### Computed mean nearest-neighbour distance, formation energy, minimum direct gap and density for crystals of space group R3m

For 13 crystals of space group R3m I have computed the mean nearest-neighbour distance, formation energy, minimum direct gap and density with PBEsol, using VASP 6.6.1. The results are collected in the table below.

```
crystal	mean nearest-neighbour distance (Å)	formation energy (eV/atom)	minimum direct gap (eV)	density (g/cm³)
Sr3LaTa3O12	2.0584	-3.174	3.21	7.649
CaZnSeS	2.4445	-1.210	1.62	3.423
Ga3B2P5	2.1307	-0.184	0.64	3.875
AlInP2	2.4074	-0.365	1.54	3.709
SiGe9	2.4355	0.009	0.15	5.040
AlGaIn2N4	1.9880	-0.442	0.32	6.033
ScInN2	2.1045	-0.868	1.33	5.256
AgBiSe2	2.6683	-0.091	1.17	6.608
VCoNiSi3	2.3113	-0.507	0.85	5.429
TiSi3O8	1.6298	-2.897	4.38	1.918
Al5BiSb4	2.6773	-0.064	0.87	4.624
Pb4Te2SeS	2.8915	-0.281	1.20	7.609
Sc3GaInN5	2.2172	-1.222	1.66	5.819
```

The highest formation energy in the table belongs to SiGe9 and the lowest to Sr3LaTa3O12. A higher formation energy goes, in most cases, with a smaller minimum direct gap. Consider AgBiSe2 and AlGaIn2N4. The formation energy is −0.091 eV/atom for AgBiSe2 and −0.442 eV/atom for AlGaIn2N4, so AgBiSe2 has the higher formation energy. Its minimum direct gap, however, is larger: 1.17 eV, as against 0.32 eV.